Results: Young's modulus, formation energy and maximum zone-centre phonon frequency without LO shift for crystals of space group R-3m

I ran LDA calculations in Quantum ESPRESSO 7.5 for 8 crystals of space group R-3m and collected their Young's modulus, formation energy and maximum zone-centre phonon frequency without LO shift in the table below.

| crystal | Young's modulus (GPa) | formation energy (eV/atom) | max. phonon at Γ, no LO shift (cm⁻¹) |
|---|---|---|---|
| LiBiF4 | 55.63 | -2.678 | 455 |
| AgBiF4 | 67.51 | -2.059 | 417 |
| MgHgO2 | 85.56 | -1.829 | 691 |
| Ca2PCl | 67.98 | -1.823 | 284 |
| Ba2AsCl | 46.51 | -1.798 | 153 |
| Ca2PBr | 66.47 | -1.756 | 274 |
| V2CO | 352.66 | -1.395 | 806 |
| LiSbTe2 | 58.85 | -0.448 | 223 |

As a rule in this table, a higher maximum zone-centre phonon frequency without LO shift goes together with a higher Young's modulus. LiBiF4 and Ca2PCl go against this. LiBiF4 has the higher maximum zone-centre phonon frequency without LO shift of the two, 455 cm⁻¹ compared with 284 cm⁻¹, but its Young's modulus, 55.63 GPa, is lower than the 67.98 GPa of Ca2PCl. Of all entries, V2CO comes out with the highest Young's modulus (352.66 GPa). The lowest Young's modulus is that of Ba2AsCl, at 46.51 GPa.